Calculated mean nearest-neighbour distance, density and density of states near the Fermi level of crystals of space group P-6m2

For 8 crystals of space group P-6m2 we collect here the mean nearest-neighbour distance, density and density of states near the Fermi level, obtained from calculations with PBEsol in Quantum ESPRESSO.

| crystal | mean nearest-neighbour distance (Å) | density (g/cm³) | DOS within 0.2 eV of the Fermi level (states/eV per atom) |
|---|---|---|---|
| Li2TaAgO4 | 1.9958 | 5.95 | 0.19 |
| Ti4AlPbC2 | 2.3159 | 6.49 | 0.35 |
| Zn2PCl | 2.4239 | 4.15 | 0.15 |
| Cd4CuAs3 | 2.7276 | 7.26 | 0.32 |
| Cd2AsBr | 2.8386 | 6.41 | 0.28 |
| Zr4AlPb | 2.8749 | 7.86 | 0.83 |
| Y2In3Ag3 | 2.8772 | 7.37 | 0.52 |
| In6AgHg | 3.1875 | 8.66 | 0.40 |

Of the crystals in the table, In6AgHg has the highest density, at 8.66 g/cm³, and Zn2PCl the lowest, at 4.15 g/cm³. Crystals with a higher density of states near the Fermi level mostly show a higher density too, even if a few do not follow this pattern. Compare Ti4AlPbC2 with Cd4CuAs3. Although Ti4AlPbC2 has the higher density of states near the Fermi level (0.35 states/eV per atom versus 0.32 states/eV per atom), its density of 6.49 g/cm³ is lower than that of Cd4CuAs3, which is 7.26 g/cm³.